The table below lists the maximum zone-centre phonon frequency without LO shift and density of 7 crystals that contain antimony, all calculated with r2SCAN in VASP 6.6.1.

```
crystal     structure  max. phonon at Γ, no LO shift (cm⁻¹)  density (g/cm³)
TaNb3Sb4         Pmm2                                233.03              9.3
MnNi2Sb       Heusler                                204.08              8.9
In2SbAs          P3m1                                203.87              5.6
In4Sb2AsP        P3m1                                301.22              5.4
Ga4SbAsP2         R3m                                368.85              4.9
Al2Ga2Sb3P         Pm                                400.65              4.6
Al5GaSb6        P-4m2                                342.71              4.4
```

Of all the crystals in the table, TaNb3Sb4 has the highest density, 9.3 g/cm³, and Al5GaSb6 the lowest, 4.4 g/cm³. A higher density mostly goes together with a lower maximum zone-centre phonon frequency without LO shift in this table, although some crystals depart from this. Exceptions exist, and TaNb3Sb4 and In2SbAs provide one. Although TaNb3Sb4 has the higher density of the two, 9.3 g/cm³ against 5.6 g/cm³, its maximum zone-centre phonon frequency without LO shift of 233.03 cm⁻¹ is higher than that of In2SbAs, 203.87 cm⁻¹. The 3 crystals that contain gallium have a mean density of 4.6 g/cm³, the others one of 7.3 g/cm³.